**Calculated mean nearest-neighbour distance, density, band gap and formation energy of crystals that contain hafnium**

Calculated mean nearest-neighbour distance, density, band gap and formation energy for 10 crystals that contain hafnium are given in the table. The calculations used r2SCAN as implemented in VASP.

```
crystal	structure	mean nearest-neighbour distance (Å)	density (g/cm³)	band gap (eV)	formation energy (eV/atom)
HfSi2C3	P3m1	1.928	6.17	0.85	-0.198
HfV2H4	I4_1/a	1.822	8.35	0.00	-0.355
Hf3Ti5Si8	Pmm2	2.607	6.55	0.00	-0.491
HfTaGe	I4/mmm	2.747	13.14	0.00	-0.629
Zr3HfSe8	C222	2.653	5.58	0.26	-1.427
Zr2HfTiS4O4	C2	2.103	4.58	0.87	-2.436
Hf2ZnO5	Cmcm	2.004	7.87	4.56	-3.282
SrHfO3	P4/mbm	2.181	7.66	4.28	-3.739
Zr4HfO10	R-3m	2.193	7.13	3.90	-3.767
ZrHfO4	P2_1	2.078	7.96	4.25	-3.865
```

Averaged over the 5 crystals that contain oxygen, the band gap is 3.57 eV. For the rest of the table the mean is 0.22 eV. On the whole, the formation energy runs against the band gap: where the band gap is larger, the formation energy is usually lower. This does not hold for HfSi2C3 and HfTaGe. Although the band gap of HfSi2C3 is larger (0.85 eV compared with 0.00 eV), its formation energy is higher (-0.198 eV/atom compared with -0.629 eV/atom).